# Point defects in crystals that contain palladium: outward shift of the neighbours and maximum atomic spin moment

The table below gives the outward shift of the neighbours and maximum atomic spin moment of 7 point defects in crystals that contain palladium, calculated with PBEsol in VASP.

| crystal | crystal structure | defect | mean outward shift of neighbours (Å) | max. spin moment of an atom (μB) |
|---|---|---|---|---|
| Cs2PdCl4 | P4/mmm | Cl vacancy, cell of 27 atoms | 0.192 | 0.6 |
| Ni2Pd | P-3m1 | Ni vacancy, cell of 26 atoms | -0.017 | 0.8 |
| NiPd | WC type | Ni vacancy, cell of 35 atoms | -0.007 | 0.8 |
| Co2Pd | Immm | Co-on-Pd antisite, cell of 27 atoms | -0.059 | 1.8 |
| CoPd | R-3m | Co vacancy, cell of 31 atoms | 0.014 | 1.9 |
| FeCoPd | Imm2 | Pd-on-Co antisite, cell of 27 atoms | 0.035 | 2.8 |
| FePd | NiAs type | Pd-on-Fe antisite, cell of 36 atoms | 0.047 | 2.9 |

In terms of outward shift of the neighbours, the Cl vacancy in Cs2PdCl4 (0.192 Å) and the Co-on-Pd antisite in Co2Pd (-0.059 Å) mark the two ends of the range. There is no evident trend linking the maximum atomic spin moment to the outward shift of the neighbours across these entries.